The minimum direct gaps of 9 crystals of three elements were computed with VASP, using B3LYP, and are shown in the following table. The crystal structures had been relaxed with rev-vdW-DF2 before these calculations. Mind that the mean atomic mass is not calculated here. It is fixed by the chemical formula.

```
crystal            mean atomic mass (u)  minimum direct gap (eV)
Sc2Ge2Te5 (P-3m1)                 97.02                    1.560
HgSnS2 (P-6m2)                    95.86                    1.095
CdSnS2 (P-6m2)                    73.81                    1.539
Sc2Ge2Se5 (P-3m1)                 70.00                    1.795
Sc4Te3S3 (Cm)                     65.88                    1.445
ZnSnS2 (P-6m2)                    62.05                    1.476
ZnSnO2 (C2/m)                     54.02                    2.397
Sc2Ge2S5 (P-3m1)                  43.94                    2.001
NbBO4 (Cmmm)                      27.95                    2.692
```

Of the crystals in the table, NbBO4 has the largest minimum direct gap (2.692 eV) and HgSnS2 the smallest (1.095 eV). In most cases, the crystals with a larger minimum direct gap are those with a lower mean atomic mass. The tendency does not hold for Sc2Ge2Te5 and Sc4Te3S3. With 1.560 eV against 1.445 eV, Sc2Ge2Te5 has the larger minimum direct gap, but with 97.02 u against 65.88 u, its mean atomic mass is higher. Going down a group in the series Sc2Ge2S5 2.001 eV, Sc2Ge2Se5 1.795 eV, Sc2Ge2Te5 1.560 eV, the minimum direct gap decreases at every step.